## Table of outward shift of the neighbours and defect formation energy, gallium vacancies

The table lists the outward shift of the neighbours and defect formation energy of 16 gallium vacancies. All values were calculated with PET-MAD-S 1.6 in UPET.

\begin{tabular}{lrrrr}
\hline
crystal & crystal structure & defect & mean outward shift of neighbours (Å) & defect formation energy (eV) \\
\hline
SrGa2H2 & P-3m1 & Ga vacancy, cell of 29 atoms & 0.515 & 2.3 \\
AlGaAsN & P3m1 & Ga vacancy, cell of 35 atoms & 0.503 & 1.8 \\
Al2GaAs2N & Imm2 & Ga vacancy, cell of 29 atoms & 0.457 & 2.7 \\
GaNi & CsCl type & Ga vacancy, cell of 31 atoms & 0.018 & 1.3 \\
Al2Ga2AsN3 & P3m1 & Ga vacancy (next to 4 N), cell of 31 atoms & 0.011 & 2.5 \\
BaGaCuP2 & I-4m2 & Ga vacancy, cell of 24 atoms & 0.006 & 1.8 \\
GaRu3 & P6\_3/mmc & Ga vacancy, cell of 23 atoms & -0.059 & 2.7 \\
LiGaAg2 & Heusler & Ga vacancy, cell of 31 atoms & -0.060 & 1.3 \\
Ga2InP3 & P6\_3mc & Ga vacancy (site 1 of 2), cell of 35 atoms & -0.067 & 4.7 \\
GaInSbAs & R3m & Ga vacancy, cell of 27 atoms & -0.113 & 2.4 \\
AlGaSbP & R3m & Ga vacancy, −2.25\% biaxial strain in the (0001) plane, cell of 27 atoms & -0.137 & 2.7 \\
GaInAs2 & Amm2 & Ga vacancy (site 2 of 2), cell of 31 atoms & -0.164 & 3.6 \\
Ti5Ga4 & P6\_3/mcm & Ga vacancy (8-fold site), cell of 35 atoms & -0.175 & 1.1 \\
Ga2TeSe & – & Ga vacancy (site 2 of 6), sheet, cell of 35 atoms & -0.175 & 1.6 \\
AlGa2Sb3 & P3m1 & Ga vacancy (site 1 of 2), cell of 23 atoms & -0.236 & 2.5 \\
Ga4AsPN2 & P3m1 & Ga vacancy (next to 3 As and 1 P), cell of 31 atoms & -0.278 & 1.3 \\
\hline
\end{tabular}

No clear trend links the outward shift of the neighbours to the defect formation energy here. Group 1: the 4 crystals that contain nitrogen, mean outward shift of the neighbours 0.173 Å. Group 2: all others, mean outward shift of the neighbours -0.054 Å. The outward shift of the neighbours spans from -0.278 Å for the Ga vacancy in Ga4AsPN2 to 0.515 Å for the Ga vacancy in SrGa2H2. Each defect is neutral. Its energy counts atoms as exchanged with the pure elements.